Computed Young's modulus and mean nearest-neighbour distance of crystals that contain germanium

For 16 crystals that contain germanium, the Young's modulus and mean nearest-neighbour distance given below were calculated with PBEsol using the unnamed code.

| crystal | Young's modulus (GPa) | mean nearest-neighbour distance (Å) |
|---|---|---|
| SiGeO4 (P2_1) | 54.4 | 1.66 |
| Si2GeSnO8 (P1) | 40.6 | 1.68 |
| ZrGe2SnO8 (P-1) | 313.8 | 1.91 |
| Co4SiGe3 (Cm) | 248.2 | 2.34 |
| Li3Co4Ni2Ge3 (Imm2) | 246.8 | 2.38 |
| NiPtGe (P4/nmm) | 117.4 | 2.38 |
| NiPd2IrGe2 (P4/nmm) | 116.6 | 2.42 |
| Si2GeSn (Fmm2) | 82.5 | 2.44 |
| ZnNi2Ge (Heusler) | 111.8 | 2.48 |
| Hg2GeSnAs4 (I-4) | 68.0 | 2.52 |
| TaSiGe2 (R-3m) | 136.1 | 2.57 |
| NbRuGe (P-6m2) | 246.5 | 2.59 |
| Mg2HfGeSe6 (R3) | 55.7 | 2.60 |
| HfTaGe (I4/mmm) | 182.3 | 2.73 |
| HfZn2Ge (P4/mmm) | 153.3 | 2.76 |
| La2SiGe (Amm2) | 100.9 | 2.84 |

In this table, the mean nearest-neighbour distance and the Young's modulus show no clear relation.